The table lists effective electron mass and band gap for 9 crystals of three elements, calculated with PBE in CP2K. Relaxation of the structures was done earlier, with LDA. Mean atomic mass is not a calculated result. It follows from the formula.

| crystal | structure | mean atomic mass (u) | electron mass (mₑ) | band gap (eV) |
|---|---|---|---|---|
| GaAlSb2 | Cm | 85 | 0.1 | 0.4 |
| GaIn5P6 | Pm | 69 | 0.1 | 0.8 |
| LaInO3 | P3m1 | 60 | 0.3 | 1.7 |
| La3ScO6 | Cm | 56 | 2.2 | 3.6 |
| Sc2CdS4 | P1 | 47 | 2.0 | 2.2 |
| LaPO4 | Cmcm | 39 | 0.6 | 4.2 |
| HfTi3O8 | C222 | 38 | 0.7 | 2.3 |
| Ti3SnO8 | C2/m | 33 | 0.7 | 1.8 |
| Al5GaN6 | P31m | 24 | 0.3 | 4.0 |

Of all entries, LaPO4 has the largest band gap, 4.2 eV, and GaAlSb2 the smallest band gap, 0.4 eV. Crystals with a larger band gap mostly have a lower mean atomic mass, with some exceptions. La3ScO6 and Ti3SnO8 go against this: La3ScO6 has the larger band gap (3.6 eV against 1.8 eV) but the higher mean atomic mass (56 u against 33 u).